# Crystals of four elements: formation energy, density, mean nearest-neighbour distance and Fermi velocity

The table below holds calculated values of formation energy, density, mean nearest-neighbour distance and Fermi velocity for 6 crystals of four elements. All of them come from rev-vdW-DF2 runs in VASP 6.6.1.

| crystal | structure | formation energy (eV/atom) | density (g/cm³) | mean nearest-neighbour distance (Å) | mean Fermi velocity (×10⁵ m/s) |
|---|---|---|---|---|---|
| FeCoTeSe | Pmm2 | -0.180 | 6.822 | 2.334 | 3.2 |
| MnFeAsCl | Pmm2 | -0.111 | 5.229 | 2.376 | 2.7 |
| AlCuBrN | R3m | -0.045 | 4.516 | 2.057 | 3.0 |
| HfSiSnC | Pmm2 | 0.382 | 7.670 | 2.176 | 3.4 |
| TiTaRhRu | P4mm | -0.546 | 11.892 | 2.652 | 3.7 |
| CoNiAsI | P3m1 | 0.034 | 6.517 | 2.333 | 3.1 |

The density peaks at 11.892 g/cm³ for TiTaRhRu and bottoms out at 4.516 g/cm³ for AlCuBrN. The table shows a tendency for the Fermi velocity to increase with the density. Compare MnFeAsCl with AlCuBrN: MnFeAsCl has the higher density (5.229 g/cm³ versus 4.516 g/cm³) but the lower Fermi velocity (2.7 ×10⁵ m/s versus 3.0 ×10⁵ m/s).